Table of volume per atom, minimum optical phonon frequency and density, calculated with MACE-MPA-0 in MACE 0.3.16, covering 7 crystals that contain oxygen.

```
crystal	structure	volume per atom (Å³)	min. optical phonon at Γ (cm⁻¹)	density (g/cm³)
Mg3CdO4	C2/m	10.68	137.62	4.85
HfNbO4	P2_1/c	12.54	35.60	7.40
MgCdSn2O6	Pmn2_1	11.93	-47.76	6.54
SrMgTi2O6	I4mm	13.80	-64.01	3.65
Ca2ZrPbO6	P4/mmm	14.82	-169.09	5.32
MgGeO2	Amm2	12.91	-230.14	4.15
BaLa2HfO6	R32	17.68	-249.61	6.48
```

Mg3CdO4 has the highest minimum optical phonon frequency, at 137.62 cm⁻¹. BaLa2HfO6 has the lowest, at -249.61 cm⁻¹. There is a general tendency here for a larger volume per atom to go with a lower minimum optical phonon frequency. The trend fails for HfNbO4 and MgCdSn2O6. Although the volume per atom of HfNbO4 is larger (12.54 Å³, against 11.93 Å³), its minimum optical phonon frequency is higher, at 35.60 cm⁻¹ against -47.76 cm⁻¹.

Any negative frequency in the table above is an imaginary mode, so the structure is not stable as it stands.